All values in the table come from PET-MAD-S 1.6 calculations in UPET, and they cover the bulk modulus and mean nearest-neighbour distance of 14 crystals that contain hafnium.

```json
[
  {"crystal": "HfTi2TaSi8 (Pm)", "bulk modulus (GPa)": 141.13, "mean nearest-neighbour distance (Å)": 2.501},
  {"crystal": "HfWS4 (Pc)", "bulk modulus (GPa)": 112.71, "mean nearest-neighbour distance (Å)": 2.443},
  {"crystal": "HfWO4 (P2_1)", "bulk modulus (GPa)": 201.58, "mean nearest-neighbour distance (Å)": 2.034},
  {"crystal": "HfGe2SnO8 (Cmm2)", "bulk modulus (GPa)": 223.49, "mean nearest-neighbour distance (Å)": 1.922},
  {"crystal": "ZrHf2AsC (R3m)", "bulk modulus (GPa)": 123.14, "mean nearest-neighbour distance (Å)": 2.456},
  {"crystal": "Hf4TiC2N3 (R3m)", "bulk modulus (GPa)": 223.99, "mean nearest-neighbour distance (Å)": 2.239},
  {"crystal": "MgHfCu2Te4 (I-4)", "bulk modulus (GPa)": 48.72, "mean nearest-neighbour distance (Å)": 2.641},
  {"crystal": "ZrHfTi2N4 (Cm)", "bulk modulus (GPa)": 226.52, "mean nearest-neighbour distance (Å)": 2.156},
  {"crystal": "ZrHfTiN3 (Imm2)", "bulk modulus (GPa)": 224.10, "mean nearest-neighbour distance (Å)": 2.205},
  {"crystal": "Hf2TiSi3 (P-3m1)", "bulk modulus (GPa)": 125.68, "mean nearest-neighbour distance (Å)": 2.595},
  {"crystal": "HfNbN2 (P-6m2)", "bulk modulus (GPa)": 237.98, "mean nearest-neighbour distance (Å)": 2.227},
  {"crystal": "HfTa3Si4 (Pm)", "bulk modulus (GPa)": 189.27, "mean nearest-neighbour distance (Å)": 2.489},
  {"crystal": "HfTi2CN2 (C2/m)", "bulk modulus (GPa)": 241.44, "mean nearest-neighbour distance (Å)": 2.147},
  {"crystal": "Hf2Mo2C3N (R3m)", "bulk modulus (GPa)": 263.28, "mean nearest-neighbour distance (Å)": 2.206}
]
```

Where the bulk modulus is higher, the mean nearest-neighbour distance tends to be smaller. HfNbN2 doesn't follow this. Its bulk modulus is higher than that of HfWO4 (237.98 GPa against 201.58 GPa), yet its mean nearest-neighbour distance, 2.227 Å, is larger than the 2.034 Å of HfWO4. Averaged over the 6 crystals that contain nitrogen, the bulk modulus comes to 236.22 GPa. For the rest it is 145.72 GPa. One caveat: calculations like these can't show that every crystal here can be made, and some exist only on paper.